Crystals that contain chromium, computed density of states near the Fermi level and degree of spin polarisation near the Fermi level

The table lists density of states near the Fermi level and degree of spin polarisation near the Fermi level for 10 crystals that contain chromium, calculated with PBE in CP2K 2026.2. These calculations start from structures relaxed with rev-vdW-DF2. Unlike the other columns, mean atomic mass is fixed by the formula.

```
crystal            DOS within 0.2 eV of the Fermi level (states/eV per atom)  mean atomic mass (u)  degree of spin polarisation (%)
CrPtTe4 (P2/m)                                                          0.37                   126                               13
Cr2GePbO6 (P4mm)                                                        0.39                    48                              100
NbCrSe4 (P2/m)                                                          0.39                    77                               13
Ti2CrSe4S2 (P3m1)                                                       0.40                    59                               41
CrPtS4 (P2/m)                                                           0.43                    63                               31
CrSbS3 (P3m1)                                                           0.43                    54                               98
Cr2TeCl2O (Pmm2)                                                        0.55                    53                               92
MnCrCl6 (R3)                                                            0.67                    40                              100
TaCrTe4 (P-6m2)                                                         0.67                   124                               11
CrRuCl6 (R3)                                                            0.79                    46                               99
```

Averaged over the 3 crystals that contain chlorine, degree of spin polarisation near the Fermi level is 97 %. Over the remaining crystals it is 44 %. A higher degree of spin polarisation near the Fermi level generally goes with a lower mean atomic mass, though not in every case. CrPtTe4 and TaCrTe4 go against this tendency. CrPtTe4 has the higher degree of spin polarisation near the Fermi level (13 % against 11 %), yet its mean atomic mass is higher: 126 u against 124 u.